The density, shear modulus and longitudinal speed of sound shown here for 7 crystals that contain oxygen come from SevenNet-l3i5+D3(BJ) calculations run in SevenNet 0.13.0.

```
crystal    structure  density (g/cm³)  shear modulus (GPa)  longitudinal speed of sound (km/s)
ZnSiO3            Cm              4.7                   48                                 6.3
SrMgO2        P4/mmm              4.3                   67                                 6.8
MgTi2NiO6         R3              4.5                   73                                 7.8
HfZn2GeO6         R3              7.4                   85                                 6.5
Mg4ZnO5         Immm              4.3                   99                                 8.2
ScAlO3           R3c              4.1                   99                                 9.0
AlInO3          Imma              6.3                  102                                 7.1
```

In most cases, the crystals with a higher longitudinal speed of sound show a lower density. Not every pair fits. The longitudinal speed of sound of MgTi2NiO6 is higher than that of SrMgO2 (7.8 km/s against 6.8 km/s), and still the density of MgTi2NiO6 is higher (4.5 g/cm³ against 4.3 g/cm³). On average, the density is 4.4 g/cm³ for the 3 crystals that contain magnesium and 5.6 g/cm³ for the rest. At 7.4 g/cm³, the density of HfZn2GeO6 is the highest density here. The lowest density is that of ScAlO3, at 4.1 g/cm³.